## Computed minimum direct gaps for a set of crystals that contain zirconium

Listed below are 8 crystals that contain zirconium together with their minimum direct gaps, as calculated with RPBE in VASP. Before these calculations, all structures were relaxed with PBEsol. The mean atomic mass is included for reference. It comes from the formula, not from the calculations.

```
crystal    structure  minimum direct gap (eV)  mean atomic mass (u)
BaZr2PbO6       Pmm2                     3.67                  62.3
ZrSiO4         I-4m2                     3.58                  30.6
Y2Zr2O7        Fd-3m                     2.92                  42.9
ZrTiO4         P-4m2                     2.46                  33.8
ZrTiGe2O6       Pmm2                     2.15                  38.0
Sc2Zr2O7       Fd-3m                     1.87                  34.9
ZrC           P6_3mc                     0.77                  51.6
La2ZrFeS6      Fm-3m                     0.60                  61.7
```

In this set, no crystal exceeds BaZr2PbO6 in minimum direct gap (3.67 eV), and none falls below La2ZrFeS6 (0.60 eV). Knowing the mean atomic mass of a crystal here tells us little about its minimum direct gap, since the two do not appear to be related in any clear way. It is instructive to look at BaZr2PbO6 and La2ZrFeS6. Their mean atomic mass hardly differs (62.3 u, 61.7 u), but the minimum direct gap of BaZr2PbO6 is 3.67 eV and that of La2ZrFeS6 is 0.60 eV.